Minimum direct gap, mean nearest-neighbour distance, energy above the bulk and layer spacing of sheets that contain sulfur: calculated values

The following table gives calculated values of the minimum direct gap, mean nearest-neighbour distance, energy above the bulk and layer spacing for 13 sheets that contain sulfur. All calculations were carried out with rev-vdW-DF2 in VASP 6.6.1.

```
crystal        form  minimum direct gap (eV)  mean nearest-neighbour distance (Å)  energy above the bulk (J/m²)  layer spacing (Å)
Pt2SnS6    2 layers                    1.428                               2.4174                          0.28             5.5649
SnS2       2 layers                    1.634                               2.5923                          0.29             5.8764
ZrSn2S6    2 layers                    1.175                               2.5744                          0.29             5.8969
Sn2SeS3    3 layers                    0.861                               2.6169                          0.30             5.9493
HfS2       4 layers                    1.017                               2.5625                          0.31             6.1919
Cu2WS4     4 layers                    1.845                               2.2665                          0.32             5.0678
CdSnS2     3 layers                    0.410                               2.5606                          0.33             7.6934
Hf2Se3S    3 layers                    0.515                               2.6059                          0.33             6.1180
ZrS3       2 layers                    1.153                               2.3485                          0.33             8.9293
W2Te3S     2 layers                    1.047                               2.5724                          0.33             7.1413
CdSnSeS    2 layers                    0.740                               2.6185                          0.34             7.9264
ZrS2       3 layers                    1.604                               2.5659                          0.34             5.8221
HfPtSe2S2  2 layers                    0.508                               2.4830                          0.37             5.9552
```

Where the minimum direct gap was larger, the layer spacing was mostly smaller. One exception was ZrS3: its minimum direct gap was larger than that of HfPtSe2S2 (1.153 eV against 0.508 eV), yet its layer spacing, 8.9293 Å, was larger than the 5.9552 Å of HfPtSe2S2. Although ZrSn2S6 and ZrS3 hardly differed in minimum direct gap (1.175 eV against 1.153 eV), they differed clearly in layer spacing, which was 5.8969 Å for ZrSn2S6 and 8.9293 Å for ZrS3.